Below are 14 crystals that contain hydrogen with their electronic permittivity, effective electron mass, formation energy and minimum direct gap. Each value was calculated in VASP with PBEsol.

| crystal | structure | electronic relative permittivity | electron mass (mₑ) | formation energy (eV/atom) | minimum direct gap (eV) |
|---|---|---|---|---|---|
| Mg3AsH3 | Pm-3m | 6.2 | 0.250 | -0.05 | 2.2 |
| Mg3PH3 | Pm-3m | 5.9 | 0.282 | -0.14 | 2.5 |
| KLaZnH6 | P3m1 | 6.9 | 0.502 | -0.30 | 1.5 |
| NaCuH2S2 | C2 | 3.7 | 0.567 | -0.36 | 2.7 |
| LiCuHBr | P3m1 | 7.4 | 0.334 | -0.37 | 1.6 |
| LiH | rock salt | 4.7 | 0.271 | -0.45 | 2.7 |
| MgAgHBr2 | Pmmm | 5.0 | 0.318 | -0.57 | 2.2 |
| SrCaH4 | Pmc2_1 | 4.5 | 0.652 | -0.60 | 3.6 |
| KHS | Pmc2_1 | 2.3 | 0.501 | -0.75 | 3.0 |
| NaAgH2O2 | Pma2 | 4.0 | 0.649 | -0.94 | 1.4 |
| RbMgHBr2 | Pmmm | 3.4 | 0.365 | -1.24 | 4.0 |
| ZnH2SO5 | P-1 | 2.9 | 0.487 | -1.42 | 4.4 |
| YInH6O6 | P-6 | 3.5 | 0.371 | -1.62 | 2.9 |
| LiTa2HO6 | R3 | 4.7 | 1.476 | -2.30 | 3.7 |

LiCuHBr has the highest electronic permittivity in the table, 7.4. KHS has the lowest electronic permittivity, 2.3. The table shows a trend. Where the electronic permittivity is higher, the minimum direct gap is mostly smaller. Mg3PH3 is an exception. Its electronic permittivity is higher than that of NaAgH2O2 (5.9 against 4.0). Yet its minimum direct gap is larger: 2.5 eV against 1.4 eV. Some of these crystals exist only on paper. The calculations do not show which ones can be made.